Mean nearest-neighbour distance and density of states near the Fermi level, calculated for crystals of space group Pm-3m

For 8 crystals of space group Pm-3m, mean nearest-neighbour distance and density of states near the Fermi level were calculated with vdW-DF-cx in SIESTA 5.4.2, and the table gives the results.

```
crystal  mean nearest-neighbour distance (Å)  DOS within 0.2 eV of the Fermi level (states/eV per atom)
Te                                      3.19                                                      0.565
Sb                                      3.09                                                      0.476
Sn                                      3.07                                                      0.573
Se                                      2.84                                                      0.512
Ca3TlN                                  2.64                                                      0.658
S                                       2.57                                                      0.463
Si                                      2.54                                                      0.437
Cr3GaO                                  2.06                                                      0.934
```

Cr3GaO has the highest density of states near the Fermi level in the table, 0.934 states/eV per atom. The lowest belongs to Si, with 0.437 states/eV per atom. Across these crystals, density of states near the Fermi level and mean nearest-neighbour distance appear unrelated.